## Point defects in crystals that contain molybdenum: distance to the site's neighbours and change in volume per atom

The table lists the distance to the site's neighbours and change in volume per atom of 12 point defects in crystals that contain molybdenum, as calculated with PET-OMAD-S in UPET.

| crystal | crystal structure | defect | mean distance to neighbours (Å) | change in volume (%) |
|---|---|---|---|---|
| MoB2 | R-3m | C-doped, cell of 24 atoms | 1.771 | −0.793 |
| Al5Mo | P6_322 | Si-doped, cell of 36 atoms | 2.764 | −0.462 |
| MoSiGe | Pmn2_1 | 25% Al | 2.721 | 0.079 |
| W3Mo2N5 | Cm | 11.1% Ta | 2.185 | 0.400 |
| TiMo7 | Cmmm | 3.57% Nb | 2.733 | 0.413 |
| W3MoSi8 | Cmmm | As-doped, cell of 24 atoms | 2.647 | 0.829 |
| TiW2MoO8 | Cm | 4.17% N | 1.935 | 1.153 |
| TaMoN2 | Pmm2 | 25% O | 2.235 | 1.405 |
| WMoC2 | P-3m1 | 11.1% In | 2.306 | 1.534 |
| WMo3C4 | P6_3/mmc | Cl-doped, cell of 32 atoms | 2.354 | 2.463 |
| ZnMoO4 | P2/c | Se-doped, cell of 48 atoms | 2.410 | 3.587 |
| Mo3PC2 | R32 | Te-doped, cell of 24 atoms | 2.548 | 6.623 |

The distance to the site's neighbours shows no clear dependence on the change in volume per atom among these crystals. The distance to the site's neighbours ranges from 1.771 Å for C-doped MoB2 to 2.764 Å for Si-doped Al5Mo.